### Calculated electron affinity and ionisation energy of single layers

We calculated the electron affinity and ionisation energy of 15 single layers with rSCAN, using GPAW, and collected the results in this table. All geometries were relaxed with r2SCAN first, and the values here were calculated on those.

| crystal | electron affinity (eV) | ionisation energy (eV) |
|---|---|---|
| InCl3 | 4.1 | 8.617 |
| CuF2 | 6.4 | 8.002 |
| InBr3 | 4.2 | 7.729 |
| HfSn3S8 | 5.9 | 7.027 |
| InI3 | 4.5 | 6.729 |
| InS | 4.5 | 6.673 |
| In3TeSeS | 4.3 | 6.090 |
| NbS2Br2 | 4.1 | 5.966 |
| Ga3TeSeS | 3.8 | 5.941 |
| Al3TeSeS | 3.8 | 5.933 |
| GaIn5Te3Se3 | 4.1 | 5.878 |
| VReS4 | 4.7 | 5.860 |
| NbS2I2 | 4.1 | 5.824 |
| GaIn3Te4 | 4.2 | 5.660 |
| HfTeSe | 4.8 | 5.040 |

The electron affinity doesn't follow the ionisation energy in any obvious pattern across this table.